The table lists 16 crystals that contain potassium with their band gap, electronic permittivity and maximum zone-centre phonon frequency without LO shift, calculated with PBE in VASP.

```
crystal                   band gap (eV)  electronic relative permittivity  max. phonon at Γ, no LO shift (cm⁻¹)
KNbO3 (P4mm)                      1.573                               5.4                                 638.6
K2O (antifluorite)                1.706                               3.2                                 186.9
KLiTa2O6 (Cmmm)                   2.201                               5.4                                 891.3
K2S (antifluorite)                2.316                               3.1                                 156.2
KLiTa2O6 (R3m)                    2.679                               4.9                                 919.6
KNO3 (R3m)                        2.969                               2.1                                1340.8
RbKZn2F6 (Fm-3m)                  3.638                               2.4                                 479.4
KBr (CsCl type)                   3.869                               2.8                                  76.0
KYO2 (R-3m)                       4.040                               3.6                                 458.7
KTaO3 (Cmcm)                      4.088                               2.7                                 874.9
KCaCO3F (P-6m2)                   4.350                               2.4                                1429.5
K2CaC2O6 (R-3m)                   4.352                               2.5                                1385.0
K4NaCl5 (I4/m)                    4.957                               2.3                                 160.5
RbKGeF6 (P3m1)                    5.774                               2.0                                 560.3
KCaF3 (cubic perovskite)          6.131                               2.0                                 401.8
K2NaAlF6 (Fm-3m)                  6.850                               2.0                                 550.4
```

Comparing any two crystals, the one with the higher electronic permittivity usually has the smaller band gap. KTaO3 and KNO3 go against this tendency: KTaO3 has the higher electronic permittivity (2.7 against 2.1), yet its band gap, 4.088 eV, is larger than that of KNO3, 2.969 eV. The 3 crystals that contain tantalum have a mean electronic permittivity of 4.3, the others one of 2.8.